### Density and mean nearest-neighbour distance for a set of crystals that contain magnesium

Below are 10 crystals that contain magnesium. Their density and mean nearest-neighbour distance were calculated using rigid-ion Morse as implemented in LAMMPS.

| crystal | density (g/cm³) | mean nearest-neighbour distance (Å) |
|---|---|---|
| MgSiO3 (P2_1/c) | 3.107 | 1.6788 |
| BaSrCaMgSi2O8 (P3m1) | 4.268 | 1.8245 |
| MgGeSnO5 (Amm2) | 5.195 | 1.9099 |
| Mg2SnO4 (P-3m1) | 4.420 | 1.9426 |
| Mg2ZnO3 (P6_3/mmc) | 4.036 | 2.0143 |
| MgZnSn2O6 (Pmc2_1) | 6.376 | 2.0284 |
| MgZn2O3 (P-3m1) | 6.104 | 2.0925 |
| MgZnO2 (P-3m1) | 5.439 | 2.1001 |
| Mg7ZnO8 (Cmmm) | 3.984 | 2.1081 |
| CaMgO2 (P4/mmm) | 3.342 | 2.2875 |

The density ranges from 3.107 g/cm³ for MgSiO3 to 6.376 g/cm³ for MgZnSn2O6. We see no obvious link between mean nearest-neighbour distance and density in this set.

For MgZn2O3 and Mg7ZnO8 the mean nearest-neighbour distance is almost equal (2.0925 Å, 2.1081 Å), whereas the density is 6.104 g/cm³ for one and 3.984 g/cm³ for the other. Splitting the table, the 5 crystals that contain zinc give a mean density of 5.188 g/cm³, the remainder 4.066 g/cm³.